Calculated mean nearest-neighbour distance and formation energy for crystals of three elements

Calculated here with PBEsol in VASP: mean nearest-neighbour distance and formation energy of 9 crystals of three elements, one row per crystal. Unlike the other columns, the mean atomic mass was not obtained from the calculations. It follows from the formula.

| crystal | structure | mean atomic mass (u) | mean nearest-neighbour distance (Å) | formation energy (eV/atom) |
|---|---|---|---|---|
| Mg4H3F5 | Imm2 | 16.27 | 1.961 | -2.2896 |
| ZnSn4Te5 | I4/mmm | 117.82 | 2.993 | -0.2327 |
| InAuSb2 | P-4m2 | 138.83 | 2.693 | 0.0844 |
| TaNbP2 | Imm2 | 83.95 | 2.513 | -1.0626 |
| InSbTe2 | I4/mcm | 122.94 | 3.093 | -0.0037 |
| Cd3Ni3Se4 | Pm | 82.92 | 2.456 | -0.2100 |
| HfWSi | half-Heusler | 130.14 | 2.649 | 0.5502 |
| ScAl4Ni3 | Im-3m | 41.12 | 2.603 | -0.3165 |
| Co4Ni5Mo3 | P4/mmm | 68.09 | 2.496 | 0.0023 |

Of all entries, InSbTe2 comes out with the largest mean nearest-neighbour distance (3.093 Å) and Mg4H3F5 with the smallest mean nearest-neighbour distance (1.961 Å). Sorting by mean atomic mass roughly sorts by mean nearest-neighbour distance as well, with a higher mean atomic mass usually meaning a larger mean nearest-neighbour distance. Compared with InSbTe2, InAuSb2 has a higher mean atomic mass, 138.83 u against 122.94 u, and nevertheless a smaller mean nearest-neighbour distance, 2.693 Å against 3.093 Å.